## Comparing crystals of space group R3m by density, elastic constant C13 and elastic constant C11

The table below lists the density, elastic constant C13 and elastic constant C11 of 11 crystals of space group R3m, all calculated with MACE-MPA-0+D3(BJ) in MACE. These results do not tell us which of the crystals can be made. Some of them have only ever existed on paper.

```
crystal	density (g/cm³)	C13 (GPa)	C11 (GPa)
SeCO	2.3	5.16	10.47
GePbAsP	5.6	6.63	51.29
As4Te3S3	5.2	22.80	52.55
ZnCd4TeSe4	5.5	31.73	64.67
Al2SbAs	4.1	45.62	112.51
CaZnO2	3.8	67.13	135.57
MgZn2CdO4	5.3	83.55	170.70
AlGaIn3N5	6.2	75.16	206.39
AlAgPt3O8	9.2	101.90	236.62
WS2	7.8	10.04	269.33
Y2AlInN4	6.2	101.64	306.84
```

The highest elastic constant C11 belongs to Y2AlInN4, at 306.84 GPa. At the other end sits SeCO, whose elastic constant C11 of 10.47 GPa is the lowest in the table. As a general pattern, the elastic constant C13 tends to be higher where the elastic constant C11 is higher. Some crystals may not follow it. Exceptions do occur, such as WS2 compared with CaZnO2. With 269.33 GPa against 135.57 GPa, WS2 has the higher elastic constant C11, but its elastic constant C13 (10.04 GPa) is lower than that of CaZnO2 (67.13 GPa). On average, the elastic constant C11 is 215.59 GPa for the 4 crystals that contain aluminium and 107.80 GPa for the remaining ones.